**Mean nearest-neighbour distance and density of crystals of space group P-6m2, calculated values**

Below are 10 crystals of space group P-6m2 with their mean nearest-neighbour distance and density. The values were calculated with PET-OMat-S, using UPET 0.3.1. The mean atomic mass in the table is not a calculated result. It follows from the formula.

| crystal | mean nearest-neighbour distance (Å) | density (g/cm³) | mean atomic mass (u) |
|---|---|---|---|
| Au6TeC | 2.476 | 13.787 | 165.2 |
| Fe2CoPt | 2.527 | 11.844 | 91.4 |
| TaMo2N3 | 2.201 | 11.002 | 69.1 |
| NiPd | 2.546 | 10.339 | 82.6 |
| ZrHfMo2N4 | 2.209 | 9.744 | 64.7 |
| In2CoCu | 2.706 | 8.504 | 88.0 |
| Mn2SeS | 2.515 | 5.589 | 55.2 |
| CsLaTi2Se6 | 2.752 | 5.510 | 84.1 |
| TiAl | 2.822 | 3.689 | 37.4 |
| K3BrCl2 | 3.234 | 2.162 | 44.7 |

In most cases, the crystal with the higher density has the smaller mean nearest-neighbour distance. Compare Fe2CoPt with ZrHfMo2N4: density 11.844 g/cm³ against 9.744 g/cm³, mean nearest-neighbour distance 2.527 Å against 2.209 Å. The density of Fe2CoPt is higher, and still its mean nearest-neighbour distance is larger. Au6TeC has the highest density in the table (13.787 g/cm³). The lowest density belongs to K3BrCl2 (2.162 g/cm³).